**Data set on crystals of space group P3m1, with formation energy, degree of spin polarisation near the Fermi level and volume per atom**

The values below were calculated, not measured. They cover formation energy, degree of spin polarisation near the Fermi level and volume per atom for 17 crystals of space group P3m1 and were obtained with LDA in SIESTA 5.4.2. The mean atomic mass came from the formula, not from the calculations.

| crystal | mean atomic mass (u) | formation energy (eV/atom) | degree of spin polarisation (%) | volume per atom (Å³) |
|---|---|---|---|---|
| Co5Ni2Cu | 59.4 | 0.021 | 58.2 | 10.1 |
| CoNiCu2 | 61.2 | 0.053 | 58.1 | 10.4 |
| Al2Co5Cu | 51.5 | −0.080 | 27.2 | 10.9 |
| CoNiCuIr | 93.3 | 0.112 | 27.2 | 11.6 |
| Co5CuPt2 | 93.5 | 0.079 | 56.5 | 11.7 |
| Co2RhRu | 80.5 | 0.097 | 0.5 | 11.8 |
| CoNiRu2 | 79.9 | 0.126 | 12.1 | 11.8 |
| Co5CuAg2 | 71.7 | 0.288 | 58.2 | 11.8 |
| AlCoCuIr | 85.4 | −0.090 | 17.1 | 12.2 |
| CoNiPd2 | 82.6 | 0.090 | 68.8 | 12.3 |
| CoNiPt2 | 126.9 | 0.051 | 64.4 | 12.8 |
| CoCuAgIr | 105.6 | 0.203 | 14.0 | 13.0 |
| InCoAgPd3 | 100.1 | −0.075 | 71.9 | 14.8 |
| VMoSeS3 | 53.7 | −1.071 | 15.9 | 17.2 |
| NbVTeS3 | 61.3 | −1.012 | 1.4 | 19.1 |
| VSnSeS3 | 57.5 | −0.717 | 63.6 | 19.5 |
| VMoTeSe3 | 85.2 | −0.580 | 26.2 | 20.3 |

The degree of spin polarisation near the Fermi level ranged from 0.5 % for Co2RhRu to 71.9 % for InCoAgPd3. Sorting by degree of spin polarisation near the Fermi level gave no clear order in mean atomic mass. The 3 crystals that contain iridium had a mean degree of spin polarisation near the Fermi level of 19.4 %, the others one of 41.6 %. With a degree of spin polarisation near the Fermi level of 64.4 %, CoNiPt2 was close to VSnSeS3 at 63.6 %. In mean atomic mass, however, the two stood apart, at 126.9 u and 57.5 u.